For 10 crystals of space group C222, the density, mean nearest-neighbour distance and density of states near the Fermi level were calculated with PBEsol, using VASP, and are collected in the following table. The mean atomic mass is not a result of the calculations but follows directly from the formula.

```
crystal    density (g/cm³)  mean nearest-neighbour distance (Å)  DOS within 0.2 eV of the Fermi level (states/eV per atom)  mean atomic mass (u)
Be2CuH6               2.10                                1.467                                                      0.129                   9.7
Ti2NbO6               2.51                                1.836                                                      0.494                  31.6
Ti2MoSi6              4.89                                2.533                                                      0.290                  40.0
NbCr2Si6              5.33                                2.463                                                      0.436                  40.6
V3Si4As2              5.85                                2.475                                                      0.396                  46.1
CdNiSn8               7.63                                2.719                                                      0.477                 112.1
Fe5Ni3                8.65                                2.450                                                      0.911                  56.9
TaV2Ge6               8.95                                2.582                                                      0.516                  79.8
Ta3Al4Ni2             9.35                                2.544                                                      0.806                  85.4
Ta3Si4As2             9.97                                2.565                                                      0.363                  89.4
```

A tendency can be seen for the mean nearest-neighbour distance to be larger where the mean atomic mass is higher. Against this tendency, Fe5Ni3 has a higher mean atomic mass than Ti2MoSi6 (56.9 u against 40.0 u) and still a smaller mean nearest-neighbour distance (2.450 Å against 2.533 Å). The mean nearest-neighbour distance ranges from 1.467 Å for Be2CuH6 to 2.719 Å for CdNiSn8.